## Results for crystals of space group P4/nmm that contain silicon: elastic constant C33 and lattice parameter c

For 15 crystals of space group P4/nmm that contain silicon, the elastic constant C33 and lattice parameter c were calculated with PET-OMAD-S using UPET 0.3.1. The results are tabulated below.

<table>
<tr><th>crystal</th><th>C33 (GPa)</th><th>c (Å)</th></tr>
<tr><td>HfSiSe</td><td>148.2</td><td>8.26</td></tr>
<tr><td>TiAgSi2</td><td>177.9</td><td>8.79</td></tr>
<tr><td>BaMgSi</td><td>55.8</td><td>7.77</td></tr>
<tr><td>TiSiSe</td><td>152.2</td><td>7.87</td></tr>
<tr><td>HfRhSiP</td><td>229.6</td><td>8.94</td></tr>
<tr><td>WSiAs</td><td>331.2</td><td>7.59</td></tr>
<tr><td>CaMgSi</td><td>92.0</td><td>7.21</td></tr>
<tr><td>MoSiAs</td><td>277.7</td><td>7.58</td></tr>
<tr><td>NaInSi</td><td>50.5</td><td>7.37</td></tr>
<tr><td>CaSiBN</td><td>267.1</td><td>7.90</td></tr>
<tr><td>HfAgSi2</td><td>167.2</td><td>9.23</td></tr>
<tr><td>ZrSiSe</td><td>146.8</td><td>8.34</td></tr>
<tr><td>NbAgSi2</td><td>197.3</td><td>9.18</td></tr>
<tr><td>MgAlSi</td><td>93.3</td><td>6.85</td></tr>
<tr><td>HfTaSi</td><td>321.9</td><td>7.29</td></tr>
</table>

The highest elastic constant C33 in the table belonged to WSiAs (331.2 GPa), the lowest to NaInSi (50.5 GPa). Sorting by the lattice parameter c did not bring the elastic constant C33 into any clear order here. The series TiSiSe 152.2 GPa, ZrSiSe 146.8 GPa, HfSiSe 148.2 GPa differed in one element only, taken down a group, yet the elastic constant C33 went up at some steps and down at others.